Computed minimum direct gap and effective electron mass for crystals of space group P2/m

Each row holds one of 8 crystals of space group P2/m, together with its minimum direct gap and effective electron mass. The values come from PBE calculations run in CP2K. Before these calculations, the crystal structures had been relaxed with PBEsol.

\begin{tabular}{lrr}
\hline
crystal & minimum direct gap (eV) & electron mass (mₑ) \\
\hline
Y6ScGaN8 & 0.31 & 0.188 \\
Y6ScInN8 & 0.47 & 0.223 \\
HfSn3O8 & 1.50 & 0.242 \\
YScIn2N4 & 2.15 & 0.269 \\
Li4ScNbN4 & 1.04 & 0.590 \\
Mg4GaCuO6 & 0.82 & 0.636 \\
NaLi2F3 & 7.63 & 0.715 \\
HfSi3O8 & 1.76 & 0.777 \\
\hline
\end{tabular}

As a tendency, effective electron mass and minimum direct gap rise together. Entries with a larger effective electron mass generally show a larger minimum direct gap. Against this tendency, Mg4GaCuO6 has a larger effective electron mass than HfSn3O8 (0.636 mₑ against 0.242 mₑ) but a smaller minimum direct gap (0.82 eV against 1.50 eV). The 3 crystals that contain yttrium have a mean effective electron mass of 0.227 mₑ. For the others, the mean is 0.592 mₑ. The largest effective electron mass in the table belongs to HfSi3O8, at 0.777 mₑ, and the smallest to Y6ScGaN8, at 0.188 mₑ.